## Computed band gap and ionisation energy for a set of films with (001) faces

Calculations with r2SCAN in VASP 6.6.1 provided the band gap and ionisation energy of 10 films with (001) faces, which are presented in the following table. Prior to these calculations, all structures were relaxed with PBEsol.

| crystal | crystal structure | film | band gap (eV) | ionisation energy (eV) |
|---|---|---|---|---|
| Mg2ZnO3(001) | I4/mmm | 19.0 Å | 2.825 | 4.635 |
| Li3Ag2Br5(001) | – | 14 Å, Ag at the surface | 1.671 | 5.028 |
| AlN(001) | rock salt | 6.1 Å | 3.703 | 5.030 |
| AgCl(001) | rock salt | 21.8 Å | 1.470 | 5.481 |
| SnF2(001) | P4_12_12 | 8.2 Å | 3.943 | 6.061 |
| GeSnO4(001) | P-42_1m | 12.2 Å | 0.517 | 6.116 |
| AgF(001) | rock salt | 9.8 Å | 0.364 | 6.395 |
| NaBr(001) | rock salt | 11.8 Å | 5.116 | 6.695 |
| Ca3Mo3S4O8(001) | – | 8 Å, S at the surface | 1.898 | 6.777 |
| NbGaO4(001) | C2/m | 18.9 Å | 3.728 | 7.205 |

For the crystals listed, ionisation energy and band gap appear to be unrelated, at least in any clear way. With an ionisation energy of 7.205 eV, NbGaO4(001) stands at the top of the set. Mg2ZnO3(001) stands at the bottom, with 4.635 eV. Although SnF2(001) and GeSnO4(001) are close in ionisation energy, at 6.061 eV and 6.116 eV, their band gap differs markedly, being 3.943 eV and 0.517 eV respectively.